## Calculated density, formation energy and density of states near the Fermi level of crystals of two elements

Scope: 8 crystals of two elements. Quantities: density, formation energy and density of states near the Fermi level. Method: AM05, run in VASP 6.6.1. The mean atomic mass is not a calculated result. It follows from the chemical formula.

| crystal | structure | density (g/cm³) | mean atomic mass (u) | formation energy (eV/atom) | DOS within 0.2 eV of the Fermi level (states/eV per atom) |
|---|---|---|---|---|---|
| PdPt5 | P-6m2 | 20.08 | 180.30 | 0.048 | 1.828 |
| Pt2Si | P6_3/mmc | 16.04 | 139.41 | -0.506 | 0.424 |
| CoCu3 | R-3m | 9.37 | 62.39 | 0.078 | 0.693 |
| AlCu7 | Fm-3m | 8.37 | 58.98 | -0.095 | 0.262 |
| HfSi2 | Fddd | 8.31 | 78.22 | -0.655 | 0.297 |
| Ge7Pb | Pmm2 | 5.88 | 89.45 | 0.101 | 0.078 |
| GeSn | wurtzite | 5.50 | 95.67 | 0.040 | 0.035 |
| ZrSi2 | Fddd | 5.07 | 49.13 | -0.701 | 0.326 |

PdPt5 has the highest density of states near the Fermi level in the table, 1.828 states/eV per atom, and GeSn the lowest, 0.035 states/eV per atom. Most crystals with a higher density of states near the Fermi level also show a higher density. One exception is ZrSi2 against AlCu7: ZrSi2 has the higher density of states near the Fermi level (0.326 states/eV per atom against 0.262 states/eV per atom), yet its density is lower (5.07 g/cm³ against 8.37 g/cm³).